This table holds calculated Fermi velocity and density of states near the Fermi level for 13 crystals of the CdI2 type. The method is PBE, and the program is GPAW 26.7.0. Structure relaxation was done separately, with PBEsol. The mean atomic mass is read off the formula. It is not an output of the calculations.

| crystal | mean Fermi velocity (×10⁵ m/s) | DOS within 0.2 eV of the Fermi level (states/eV per atom) | mean atomic mass (u) |
|---|---|---|---|
| NiTe2 | 6.1 | 0.5 | 104.6 |
| WMo2 | 7.5 | 0.6 | 125.2 |
| RhTe2 | 6.4 | 0.5 | 119.4 |
| Co2Ir | 3.2 | 1.3 | 103.4 |
| Co2Cu | 3.8 | 0.7 | 60.5 |
| Cu2Pt | 8.5 | 0.3 | 107.4 |
| PdTe2 | 6.7 | 0.5 | 120.5 |
| Ti2O | 3.7 | 0.4 | 37.2 |
| Co2Pd | 3.9 | 0.8 | 74.8 |
| PtRu2 | 5.2 | 1.0 | 132.4 |
| W2Mo | 7.9 | 0.5 | 154.5 |
| Ni2Pt | 2.9 | 1.5 | 104.2 |
| TiW2 | 3.8 | 1.0 | 138.5 |

The density of states near the Fermi level ranges from 0.3 states/eV per atom for Cu2Pt up to 1.5 states/eV per atom for Ni2Pt. Crystals with a higher Fermi velocity mostly have a lower density of states near the Fermi level. Ti2O and WMo2 are one counterexample. The Fermi velocity of WMo2 (7.5 ×10⁵ m/s) is higher than that of Ti2O (3.7 ×10⁵ m/s), but the density of states near the Fermi level of WMo2 (0.6 states/eV per atom) is higher than that of Ti2O (0.4 states/eV per atom). PtRu2 against Co2Cu is another exception. PtRu2 has the higher Fermi velocity, 5.2 ×10⁵ m/s against 3.8 ×10⁵ m/s, yet its density of states near the Fermi level is higher: 1.0 states/eV per atom against 0.7 states/eV per atom.